## A comparison of crystals that contain indium by formation energy, mean nearest-neighbour distance and density

For this report I calculated the formation energy, mean nearest-neighbour distance and density of 15 crystals that contain indium with TPSS, using VASP 6.6.1, and the results are collected in the table. I added the mean atomic mass for comparison. It is taken from the formula and is not an output of the calculations.

```
crystal               formation energy (eV/atom)  mean nearest-neighbour distance (Å)  mean atomic mass (u)  density (g/cm³)
InIrP (half-Heusler)                       0.089                                2.638                   113              9.9
LiGaInPt (F-43m)                          -0.510                                2.761                    97              9.9
InWO4 (Cmmm)                              -1.766                                1.998                    60              8.1
InAuTeSe (P3m1)                           -0.123                                2.668                   130              6.8
InN (wurtzite)                             0.092                                2.180                    64              6.7
GaInN2 (Pmc2_1)                           -0.180                                2.015                    53              6.5
InSb (zinc blende)                        -0.070                                2.859                   118              5.5
InAlN2 (R3m)                              -0.565                                1.957                    42              5.4
ScInN2 (P-4m2)                            -0.768                                2.131                    47              5.1
Sc2GaInO6 (P-6m2)                         -2.596                                2.044                    37              5.0
Al2Ga3InSb6 (P3m1)                        -0.098                                2.696                    92              5.0
AlGaIn4As3P3 (Cm)                         -0.260                                2.497                    73              4.7
AlInSbP (P-4m2)                           -0.181                                2.562                    74              4.4
AlInAsP (P3m1)                            -0.336                                2.491                    62              4.2
GaInS3 (Cc)                               -0.609                                2.303                    56              3.6
```

There is a rough trend in the table. The crystals with a larger mean nearest-neighbour distance usually also have a higher mean atomic mass. For ScInN2 and InWO4, the relation is reversed. The mean nearest-neighbour distance of ScInN2 is larger (2.131 Å against 1.998 Å), but its mean atomic mass is lower (47 u against 60 u).